## Crystals of space group Cm that contain selenium: linear thermal expansion coefficient at 300 K, density and transverse speed of sound

The table lists the linear thermal expansion coefficient at 300 K, density and transverse speed of sound of 14 crystals of space group Cm that contain selenium, calculated with PET-OMAD-S in UPET.

\begin{tabular}{lrrr}
\hline
crystal & linear thermal expansion at 300 K (×10⁻⁶/K) & density (g/cm³) & transverse speed of sound (km/s) \\
\hline
MgZn3Se4 & 7.10 & 4.8 & 2.151 \\
Mg4TeSe3 & 3.10 & 3.4 & 1.909 \\
Na2In2SeS3 & 21.21 & 4.3 & 2.522 \\
Mg3ZnSe4 & 5.15 & 3.7 & 2.004 \\
Tl2Bi2TeSe3 & 22.30 & 8.3 & 1.462 \\
Cd4TeSe3 & 4.30 & 5.7 & 1.576 \\
Cd4Te3Se & 4.53 & 5.8 & 1.505 \\
ZnCdSe2 & 6.56 & 5.5 & 1.888 \\
ZnCd3Se4 & 4.21 & 5.6 & 1.718 \\
Cd4Se3S & 3.22 & 5.5 & 1.642 \\
Cd2SeS & 3.84 & 5.3 & 1.712 \\
Na2In2Se3S & 22.71 & 4.9 & 2.237 \\
Tl2Bi2Te3Se & 20.69 & 8.3 & 1.387 \\
Cd4SeS3 & 3.03 & 5.1 & 1.780 \\
\hline
\end{tabular}

The largest linear thermal expansion coefficient at 300 K in the table is found for Na2In2Se3S, with 22.71 ×10⁻⁶/K. The smallest linear thermal expansion coefficient at 300 K is that of Cd4SeS3, with 3.03 ×10⁻⁶/K. No clear relation between the density and the linear thermal expansion coefficient at 300 K is apparent in this table. Averaged over the 7 crystals that contain cadmium, the linear thermal expansion coefficient at 300 K is 4.24 ×10⁻⁶/K, while the other crystals give a mean of 14.61 ×10⁻⁶/K.